This table gathers calculated values of band gaps for 11 crystals that contain phosphorus. The calculations used PBE0 and were run in VASP. Structural relaxation was done separately, with PBEsol. The mean atomic mass is not a calculated result but follows directly from the formula.

| crystal | structure | mean atomic mass (u) | band gap (eV) |
|---|---|---|---|
| Ga3P2N | Cmc2_1 | 47.52 | 3.13 |
| AlPSe4 | I-4 | 62.31 | 2.77 |
| Mg3AsP | Pmm2 | 35.76 | 2.58 |
| Ga6SbAsP4 | Cm | 61.58 | 2.40 |
| GaInP2 | R3m | 61.62 | 2.26 |
| Al5SbAsP3 | Pm | 42.45 | 2.07 |
| Al4SbAs2P | Pmm2 | 51.31 | 2.04 |
| Al5GaP3N3 | Cm | 28.30 | 1.87 |
| In7As3P4 | Cm | 82.31 | 1.62 |
| In6SbAsP4 | Cm | 84.12 | 1.57 |
| PdP2 | C2/c | 56.12 | 1.50 |

- The band gap is largest for Ga3P2N (3.13 eV) and smallest for PdP2 (1.50 eV).
- The mean atomic mass does not follow the band gap in any obvious way here.
- For the 3 crystals that contain indium, the band gap averages 1.82 eV. The other crystals average 2.29 eV.

Some of the crystals considered here exist only on paper, and calculations like these cannot show whether all of them can be made.